**Effective electron mass and band gap of crystals that contain barium**

The 11 crystals that contain barium in the table are listed with their effective electron mass and band gap. These were obtained from calculations with PBEsol in GPAW 26.7.0. The mean atomic mass comes from the formula alone, not from the calculations.

```json
[
  {"crystal": "Ba2SbI (P3m1)", "mean atomic mass (u)": 130.8, "electron mass (mₑ)": 0.710, "band gap (eV)": 1.434},
  {"crystal": "Ba2LaAg5Te6 (C2/m)", "mean atomic mass (u)": 122.8, "electron mass (mₑ)": 0.491, "band gap (eV)": 0.730},
  {"crystal": "Ba2Hf7Se16 (R-3)", "mean atomic mass (u)": 111.5, "electron mass (mₑ)": 0.960, "band gap (eV)": 1.050},
  {"crystal": "Ba2SrTeO6 (R-3)", "mean atomic mass (u)": 58.6, "electron mass (mₑ)": 0.456, "band gap (eV)": 3.515},
  {"crystal": "BaHfSb2O8 (P-3m1)", "mean atomic mass (u)": 57.3, "electron mass (mₑ)": 0.420, "band gap (eV)": 2.531},
  {"crystal": "BaSr3Sn4O12 (Pmm2)", "mean atomic mass (u)": 53.4, "electron mass (mₑ)": 0.328, "band gap (eV)": 1.643},
  {"crystal": "BaSb2O6 (P-31m)", "mean atomic mass (u)": 53.0, "electron mass (mₑ)": 0.419, "band gap (eV)": 3.122},
  {"crystal": "BaSrO4 (Amm2)", "mean atomic mass (u)": 48.2, "electron mass (mₑ)": 1.011, "band gap (eV)": 2.363},
  {"crystal": "BaSeO4 (F-43m)", "mean atomic mass (u)": 46.7, "electron mass (mₑ)": 0.426, "band gap (eV)": 3.430},
  {"crystal": "Ba2GeSnF12 (C2/m)", "mean atomic mass (u)": 43.4, "electron mass (mₑ)": 0.668, "band gap (eV)": 5.268},
  {"crystal": "Ba3Si6N4O9 (P3)", "mean atomic mass (u)": 35.5, "electron mass (mₑ)": 0.429, "band gap (eV)": 4.401}
]
```

The largest band gap belongs to Ba2GeSnF12 (5.268 eV), the smallest band gap to Ba2LaAg5Te6 (0.730 eV). The band gap tends to fall as the mean atomic mass rises. An exception: Ba2SrTeO6, with a higher mean atomic mass than BaSrO4 (58.6 u against 48.2 u), has a band gap of 3.515 eV, which is larger than the 2.363 eV of BaSrO4.